We have now completed SevenNet-l3i5 calculations in SevenNet 0.13.0 for 10 crystals of space group Immm that contain fluorine, and the table below gives the resulting lattice parameter b and volume per atom for each of them.

```
crystal     b (Å)  volume per atom (Å³)
Sr2CaF6    5.7542                15.812
Cs2CdClF3  5.2569                26.371
Ag3SF2     5.0476                16.478
Mg3ZnF8    6.6750                11.540
GaSnF5     6.8720                16.316
AlInCu2F8  6.7927                13.935
NaLi2F3    4.4123                10.103
Mg2FeNiF8  6.6652                11.732
AlFeF5     6.3184                12.267
MgZn3F8    6.7357                11.995
```

Knowing the volume per atom of a crystal in this table tells us little about its lattice parameter b. Taking the mean volume per atom separately, we obtain 11.756 Å³ for the 3 crystals that contain magnesium and 15.897 Å³ for all others. The volume per atom ranges from 10.103 Å³ for NaLi2F3 up to 26.371 Å³ for Cs2CdClF3. Although the volume per atom of Ag3SF2 (16.478 Å³) is very close to that of GaSnF5 (16.316 Å³), the two differ clearly in lattice parameter b, with 5.0476 Å against 6.8720 Å.